## Crystals that contain sodium: formation energy and bulk modulus

The following table contains formation energy and bulk modulus for 10 crystals that contain sodium. The values were calculated with UPET 0.3.1 at the PET-MAD-S 1.6 level.

```
crystal,formation energy (eV/atom),bulk modulus (GPa)
NaZrAl4 (Pm),-0.03,67
Na2Au3 (Immm),-0.34,46
Na4Au2SbAs (Amm2),-0.57,26
NaLaZn4P4 (P2/m),-0.75,66
Na2Bi2TeS3 (Cm),-0.82,35
NaSnIBr2 (P4/mmm),-1.02,19
NaAg3F4 (Pm-3m),-1.58,67
Na2Hf3Cl8 (R3m),-1.74,36
NaLuSeS (I4_1md),-1.97,54
Na3Li3Br2Cl4 (C2/m),-2.00,28
```

The bulk modulus and the formation energy do not appear to be related in any clear way here.